## Calculated surface energy and minimum direct gap of films with (11-20) faces

The table below lists the surface energy and minimum direct gap of 13 films with (11-20) faces, all calculated with PBEsol in VASP.

| crystal | crystal structure | film | surface energy (J/m²) | minimum direct gap (eV) |
|---|---|---|---|---|
| NaLiCl2(11-20) | R-3m | 11.3 Å | 0.318 | 4.8 |
| MgSe(11-20) | wurtzite | 6.3 Å | 0.498 | 2.8 |
| AlBN2(11-20) | P3m1 | 7.1 Å | 1.183 | 2.5 |
| Al2CO(11-20) | P-6m2 | 8.6 Å | 1.351 | 2.4 |
| Zn3SeS2(11-20) | P3m1 | 7.7 Å | 0.452 | 2.3 |
| CdSe(11-20) | wurtzite | 4.3 Å | 0.275 | 2.2 |
| MgCdSe2(11-20) | R3m | 8.5 Å | 0.410 | 2.0 |
| AlBPN(11-20) | P3m1 | 4.7 Å | 1.524 | 1.5 |
| MgHgTeSe(11-20) | R3m | 11.1 Å | 0.268 | 1.0 |
| CuH(11-20) | wurtzite | 8.5 Å | 0.547 | 0.9 |
| Y2H2C(11-20) | P-3m1 | 3.6 Å | 1.323 | 0.9 |
| SrZn2Sb2(11-20) | P-3m1 | 6.7 Å | 0.535 | 0.6 |
| Ba2TlPCl2(11-20) | P-6m2 | 4.4 Å | 0.351 | 0.4 |

The minimum direct gap and the surface energy do not appear to be related in any clear way for these crystals.